Point defects in crystals that contain zirconium: change in volume per atom, distance to the site's neighbours, maximum atomic spin moment and gap between filled and empty levels

For 11 point defects in crystals that contain zirconium we ran r2SCAN calculations in the unnamed code. The table shows the resulting change in volume per atom, distance to the site's neighbours, maximum atomic spin moment and gap between filled and empty levels.

\begin{tabular}{lrrrrrr}
\hline
crystal & crystal structure & defect & change in volume (\%) & mean distance to neighbours (Å) & max. spin moment of an atom (μB) & gap between filled and empty levels (eV) \\
\hline
Mg2ZrO4 & I-42d & 6.25\% N & 1.22 & 2.0648 & 0.640 & 2.0 \\
ZrHf3O8 & Pmm2 & N-doped, cell of 24 atoms & 0.76 & 2.0807 & 0.575 & 0.9 \\
BaZr2SnO6 & Pmm2 & Bi-doped, cell of 40 atoms & 0.50 & 2.4637 & 0.170 & 0.7 \\
BaZrO3 & cubic perovskite & P-doped, cell of 40 atoms & 3.03 & 2.4397 & 0.468 & 0.6 \\
Zr2HfTiO8 & I-4 & Bi-doped, cell of 48 atoms & 1.48 & 2.1658 & 0.140 & 0.4 \\
ZrSiGe2O8 & C2/m & Bi-doped, cell of 48 atoms & 1.16 & 2.1600 & 0.144 & 0.4 \\
ZrSe2 & P2\_1/c & 6.25\% Nb & -0.22 & 2.7033 & 0.650 & 0.4 \\
ZrGeO4 & P4/nbm & Bi-doped, cell of 24 atoms & 5.62 & 2.0941 & 0.137 & 0.2 \\
ZrSiC2 & P3m1 & N-doped, cell of 48 atoms & -0.36 & 2.0085 & 0.032 & 0.0 \\
Ba2ZrSnO6 & Fm-3m & Al-doped, cell of 40 atoms & -1.69 & 1.9905 & 0.115 & 0.0 \\
ZrHfO4 & P-4m2 & 25\% Y & 2.34 & 2.2925 & 0.082 & 0.0 \\
\hline
\end{tabular}

The largest maximum atomic spin moment in the table belongs to ZrSe2 with 6.25% Nb (0.650 μB). The smallest maximum atomic spin moment belongs to N-doped ZrSiC2 (0.032 μB). Crystals with a larger maximum atomic spin moment tend to have a larger gap between filled and empty levels as well, though not in every case. An example that breaks the pattern: ZrSe2 with 6.25% Nb (maximum atomic spin moment 0.650 μB, gap between filled and empty levels 0.4 eV) and Bi-doped BaZr2SnO6 (maximum atomic spin moment 0.170 μB, gap between filled and empty levels 0.7 eV). Although the maximum atomic spin moment of ZrSe2 with 6.25% Nb is larger, its gap between filled and empty levels is smaller.